The table lists the net spin moments per atom of 14 crystals of three elements, calculated with LAK in VASP 6.6.1. Before these calculations, the structures had been relaxed with another method, PBEsol. Only the formula is needed for the mean atomic mass, so it does not depend on the calculations.

| crystal | structure | mean atomic mass (u) | net moment per atom (μB) |
|---|---|---|---|
| BaFe2O4 | P6_322 | 45 | 0.00 |
| CoCO3 | R-3c | 24 | 0.00 |
| BaMn2As2 | I4/mmm | 79 | 0.00 |
| HfVSe4 | Pc | 91 | 0.17 |
| HfVO4 | Cmmm | 49 | 0.17 |
| Mn3W3B4 | Amm2 | 76 | 0.73 |
| Nd2NiO4 | I4/mmm | 59 | 0.86 |
| LaMn2Si2 | I4/mmm | 61 | 0.88 |
| MnInCu2 | Heusler | 74 | 0.99 |
| BiFeO3 | P4mm | 63 | 1.00 |
| Fe2CoO4 | spinel | 34 | 1.14 |
| Co2NiIr | P3m1 | 92 | 1.30 |
| Fe5B2P | I4/mcm | 41 | 1.43 |
| Mn3ZnC | Pm-3m | 48 | 1.83 |

The mean atomic mass of HfVSe4 (91 u) is close to that of Co2NiIr (92 u). Their net spin moment per atom, however, differs clearly: 0.17 μB for HfVSe4, 1.30 μB for Co2NiIr. Sorting by mean atomic mass does not bring the net spin moment per atom into any recognisable order for this set.